The following table gives the volume per atom and density of 11 crystals that contain carbon. Every value in it was calculated with PET-MAD-S 1.6 in UPET 0.3.1.

| crystal | volume per atom (Å³) | density (g/cm³) |
|---|---|---|
| SiC2 (P3m1) | 8.8 | 3.27 |
| Co2C (Pnnm) | 8.9 | 8.11 |
| WC (NiAs type) | 10.5 | 15.45 |
| Ta2W2CN (P2/m) | 12.9 | 16.19 |
| HfSiC2 (P3m1) | 13.1 | 7.32 |
| Ti7NbC4 (R3m) | 13.4 | 4.92 |
| Si3C (R-3) | 13.4 | 2.97 |
| TiNbSiC (P4/mmm) | 13.6 | 5.52 |
| GeSnC2 (Cm) | 13.9 | 6.43 |
| SiPbC2 (P6_3mc) | 14.2 | 7.60 |
| GeSn3C6 (Cm) | 16.1 | 5.15 |

A plot of density against volume per atom for these crystals would show no clear trend. In these notes the density is always mean atomic mass divided by volume per atom, in u over Å³, times 1.6605 for g/cm³. Among the 5 crystals that contain silicon, the density averages 5.34 g/cm³. Among the others it averages 9.38 g/cm³. Of the crystals in the table, Ta2W2CN has the highest density (16.19 g/cm³) and Si3C the lowest (2.97 g/cm³).